**Crystals of three elements: calculated effective hole mass, electronic permittivity and bulk modulus**

I calculated effective hole mass, electronic permittivity and bulk modulus for 10 crystals of three elements with PBE, using VASP 6.6.1. The results are collected in the table below.

```
crystal	structure	hole mass (mₑ)	electronic relative permittivity	bulk modulus (GPa)
SnSiO4	Cmmm	1.41	4.16	222
HfSiO4	I4_1/amd	2.38	3.93	218
LuTaO4	Cmmm	2.25	4.79	185
HfTeO4	Cmmm	2.76	6.58	172
YTaO4	Cmmm	2.43	4.83	172
HfSnO3	cubic perovskite	0.41	7.39	168
GaAlP2	R3m	0.26	9.34	80
Yb2SO	P4/mmm	0.58	4.84	79
Al3As2P	Imm2	0.27	9.06	72
LiZnP	half-Heusler	0.22	9.99	64
```

Crystals with a higher bulk modulus mostly have a lower electronic permittivity. HfSnO3 and Yb2SO are an exception. HfSnO3 has the higher bulk modulus (168 GPa against 79 GPa). Yet its electronic permittivity is higher, at 7.39 against 4.84. GaAlP2 and Yb2SO have nearly the same bulk modulus (80 GPa and 79 GPa), but clearly different electronic permittivities: 9.34 and 4.84.